## Calculated densities for crystals of three elements

For 8 crystals of three elements we calculated the densities with PBE, using VASP 6.6.1, and the results are collected in the table below. The mean atomic mass needs no calculation, as it follows from the formula alone.

```
crystal                     density (g/cm³)  mean atomic mass (u)
PrW2I2 (P4/nmm)                        10.7                   152
TiBrF3 (cubic perovskite)               3.1                    37
VAuSe3 (cubic perovskite)               6.3                    97
NaTiBr3 (cubic perovskite)              3.5                    62
Sc2AlP3 (Cmmm)                          2.9                    35
Sr4TmSi (P-6m2)                         3.5                    91
SnPb2O3 (P6/mmm)                        8.5                    97
Ba2Mo2Te (P3m1)                         5.8                   119
```

The density and the mean atomic mass broadly rise together: a higher density usually comes with a higher mean atomic mass. SnPb2O3 and Ba2Mo2Te go against this tendency: with a density of 8.5 g/cm³, SnPb2O3 exceeds Ba2Mo2Te (5.8 g/cm³) in this respect, yet its mean atomic mass, 97 u, is lower than that of Ba2Mo2Te, 119 u.

The volume per atom of Ba2Mo2Te is 34.1 Å³, against 19.0 Å³ for SnPb2O3. Because density is the mean atomic mass divided by this volume, the extra room makes Ba2Mo2Te the less dense crystal even though its atoms are heavier. Of all the crystals listed, PrW2I2 has the highest density (10.7 g/cm³) and Sc2AlP3 the lowest (2.9 g/cm³).